Here you will find 11 crystals of space group P4mm that contain germanium, each with its c-axis product of resistivity and mean free path and density as calculated in the unnamed code at the PBEsol level.

```
crystal     c-axis product of resistivity and mean free path (×10⁻¹⁶ Ω m²)  density (g/cm³)
W2Si3Ge                                                               37.1             10.6
Ni2Pd2SiGe                                                            30.5              9.3
TiIrRuGe                                                              28.9             12.1
Pt2SiGe                                                               21.7             13.6
Ti2V2SiGe                                                             20.4              5.8
Ti2Mo2SiGe                                                            19.0              7.0
Zr2Ti2SiGe                                                            16.2              5.9
Ni2Ru2SiGe                                                            14.4              9.4
TaV2MoGe2                                                             13.5              9.9
IrRuSiGe                                                               9.9             12.2
VIrRuGe                                                                7.4             12.8
```

- W2Si3Ge has the largest c-axis product of resistivity and mean free path in the table, at 37.1 ×10⁻¹⁶ Ω m², and VIrRuGe the smallest, at 7.4 ×10⁻¹⁶ Ω m².
- In this table, the density and the c-axis product of resistivity and mean free path show no clear relation.
- On average, the c-axis product of resistivity and mean free path comes to 13.8 ×10⁻¹⁶ Ω m² for the 3 crystals that contain vanadium and to 22.2 ×10⁻¹⁶ Ω m² for the remaining ones.